## Computed mean nearest-neighbour distance and surface energy of films that contain oxygen

The table below covers 11 films that contain oxygen. Its columns give the mean nearest-neighbour distance and surface energy. None of these values was measured. They come from MACE-MPA-0 calculations in MACE.

```json
[
  {"crystal": "Zn2SO(110)", "crystal structure": "P4/mmm", "film": "4.7 Å", "mean nearest-neighbour distance (Å)": 2.17, "surface energy (J/m²)": 0.0},
  {"crystal": "SiO2(100)", "crystal structure": "Pna2_1", "film": "5.1 Å", "mean nearest-neighbour distance (Å)": 1.63, "surface energy (J/m²)": 0.7},
  {"crystal": "SiGeO4(010)", "crystal structure": "Cmmm", "film": "6.2 Å", "mean nearest-neighbour distance (Å)": 1.80, "surface energy (J/m²)": 0.8},
  {"crystal": "MgPtO2(11-20)", "crystal structure": "R-3m", "film": "5.9 Å", "mean nearest-neighbour distance (Å)": 1.94, "surface energy (J/m²)": 0.9},
  {"crystal": "TiGeO4(010)", "crystal structure": "Cmmm", "film": "9.6 Å", "mean nearest-neighbour distance (Å)": 1.89, "surface energy (J/m²)": 0.9},
  {"crystal": "SrHfO3(100)", "crystal structure": "I4/mcm", "film": "5.8 Å", "mean nearest-neighbour distance (Å)": 2.10, "surface energy (J/m²)": 1.0},
  {"crystal": "TiAlO3(11-20)", "crystal structure": "R3c", "film": "5.0 Å", "mean nearest-neighbour distance (Å)": 1.84, "surface energy (J/m²)": 1.1},
  {"crystal": "SrSnO3(001)", "crystal structure": "Pnma", "film": "8.6 Å", "mean nearest-neighbour distance (Å)": 2.14, "surface energy (J/m²)": 1.1},
  {"crystal": "GaInO3(001)", "crystal structure": "C2/m", "film": "11.8 Å", "mean nearest-neighbour distance (Å)": 1.92, "surface energy (J/m²)": 1.3},
  {"crystal": "AlIn2Cu3O6(100)", "crystal structure": "C2/m", "film": "5.1 Å", "mean nearest-neighbour distance (Å)": 1.91, "surface energy (J/m²)": 1.3},
  {"crystal": "MgZnO2(11-20)", "crystal structure": "R-3m", "film": "9.1 Å", "mean nearest-neighbour distance (Å)": 2.06, "surface energy (J/m²)": 1.7}
]
```

In this table, the surface energy and the mean nearest-neighbour distance show no clear relation. Of all crystals here, MgZnO2(11-20) has the highest surface energy: 1.7 J/m². Zn2SO(110) has the lowest surface energy: 0.0 J/m².